Formation energy and maximum zone-centre phonon frequency without LO shift of crystals of space group Cmmm that contain fluorine

For 9 crystals of space group Cmmm that contain fluorine, the formation energy and maximum zone-centre phonon frequency without LO shift were calculated with PET-MAD-S 1.6 using UPET, and the results are collected in the table below.

| crystal | formation energy (eV/atom) | max. phonon at Γ, no LO shift (cm⁻¹) |
|---|---|---|
| LaSc2F9 | −4.23 | 624.3 |
| Sc2InF9 | −3.79 | 636.9 |
| Ca3BeF8 | −3.78 | 456.0 |
| Mg3PbF8 | −3.33 | 468.9 |
| CaCdF4 | −3.32 | 450.6 |
| MgZnF4 | −3.24 | 522.0 |
| NaAsF4 | −2.35 | 460.0 |
| K2YTe2F | −1.94 | 184.4 |
| Li2YTe2F | −1.89 | 410.3 |

Crystals with a higher maximum zone-centre phonon frequency without LO shift tend to have a lower formation energy, although the trend is not perfect. MgZnF4 and Ca3BeF8 go against this tendency. The maximum zone-centre phonon frequency without LO shift is higher for MgZnF4 (522.0 cm⁻¹) than for Ca3BeF8 (456.0 cm⁻¹), whereas the formation energy of MgZnF4, −3.24 eV/atom, is higher than that of Ca3BeF8, −3.78 eV/atom. The highest formation energy here is that of Li2YTe2F, −1.89 eV/atom, and the lowest is found for LaSc2F9, −4.23 eV/atom.